## Data for crystals that contain tin: band gaps

Values of band gaps are given for 11 crystals that contain tin. They were obtained from LAK calculations run in VASP. Structures: relaxed with PBE prior to these calculations. Mean atomic mass: computed from the formula, independent of the calculations.

| crystal | structure | mean atomic mass (u) | band gap (eV) |
|---|---|---|---|
| ZrSnPb2O6 | R3m | 72 | 3.610 |
| Si2GeSnO8 | P3 | 31 | 3.443 |
| Si2GeSn2CN8 | Pm | 35 | 1.546 |
| SnS | Pnma | 75 | 1.325 |
| SnO2 | fluorite | 50 | 0.641 |
| Si4Ge5Sn | R3m | 59 | 0.179 |
| InSn2N | P6_3/mmc | 92 | 0.000 |
| Pd5SnBi | R3m | 123 | 0.000 |
| ZrSnSe4 | P-4m2 | 88 | 0.000 |
| SnPbSbN | P3m1 | 115 | 0.000 |
| MgIr2Sn | Heusler | 132 | 0.000 |

- The table shows a broad inverse relation between band gap and mean atomic mass: a larger band gap usually accompanies a lower mean atomic mass.
- A deviation: ZrSnPb2O6 has band gap 3.610 eV and mean atomic mass 72 u, while Si2GeSn2CN8 has band gap 1.546 eV and mean atomic mass 35 u. Although the band gap of ZrSnPb2O6 is larger, its mean atomic mass is higher.
- Averaged over the 3 crystals that contain oxygen, the band gap is 2.565 eV. The average over the others is 0.381 eV.